Computed band gap, elastic constant C33, maximum zone-centre phonon frequency without LO shift and shear modulus of crystals that contain iodine

We calculated band gap, elastic constant C33, maximum zone-centre phonon frequency without LO shift and shear modulus for 14 crystals that contain iodine. The method was PBE. The program was CP2K. The results are listed below. Band gaps calculated with PBE are usually smaller than measured ones.

<table>
<tr><th>crystal</th><th>structure</th><th>band gap (eV)</th><th>C33 (GPa)</th><th>max. phonon at Γ, no LO shift (cm⁻¹)</th><th>shear modulus (GPa)</th></tr>
<tr><td>In2ICl</td><td>P4/mmm</td><td>1.0</td><td>32.4</td><td>78</td><td>6</td></tr>
<tr><td>CaAg2IN</td><td>P4/mmm</td><td>0.0</td><td>89.1</td><td>379</td><td>23</td></tr>
<tr><td>CsRbICl</td><td>R3m</td><td>3.8</td><td>16.0</td><td>102</td><td>5</td></tr>
<tr><td>KTlI2</td><td>P-3m1</td><td>3.0</td><td>21.4</td><td>109</td><td>5</td></tr>
<tr><td>Pd8PI</td><td>P-4</td><td>0.0</td><td>131.7</td><td>316</td><td>32</td></tr>
<tr><td>Ti2InS4I</td><td>P4/mmm</td><td>0.0</td><td>62.4</td><td>279</td><td>13</td></tr>
<tr><td>K2CaIN</td><td>P4/mmm</td><td>0.0</td><td>88.3</td><td>387</td><td>14</td></tr>
<tr><td>LiCuIBr</td><td>R3m</td><td>0.9</td><td>44.5</td><td>332</td><td>9</td></tr>
<tr><td>Tl2ICl</td><td>P4/mmm</td><td>1.9</td><td>34.8</td><td>67</td><td>6</td></tr>
<tr><td>Cs6I4O</td><td>R-3c</td><td>1.7</td><td>19.0</td><td>215</td><td>5</td></tr>
<tr><td>CaZnAsI</td><td>R3m</td><td>1.1</td><td>16.3</td><td>223</td><td>9</td></tr>
<tr><td>LaTi2S4I</td><td>P4/mmm</td><td>0.0</td><td>69.5</td><td>324</td><td>27</td></tr>
<tr><td>LaSc2S4I</td><td>P4/mmm</td><td>0.6</td><td>70.8</td><td>300</td><td>15</td></tr>
<tr><td>Tl3I2Br</td><td>P-6m2</td><td>2.0</td><td>28.7</td><td>90</td><td>5</td></tr>
</table>

- The maximum zone-centre phonon frequency without LO shift ranges from 67 cm⁻¹ for Tl2ICl to 387 cm⁻¹ for K2CaIN.
- A larger band gap tends to go with a lower maximum zone-centre phonon frequency without LO shift.
- LiCuIBr and Ti2InS4I are one exception to this. The band gap of LiCuIBr is larger (0.9 eV against 0.0 eV). Its maximum zone-centre phonon frequency without LO shift is higher (332 cm⁻¹ against 279 cm⁻¹).
- The 3 crystals that contain chlorine have a mean maximum zone-centre phonon frequency without LO shift of 82 cm⁻¹. The others have a mean of 269 cm⁻¹.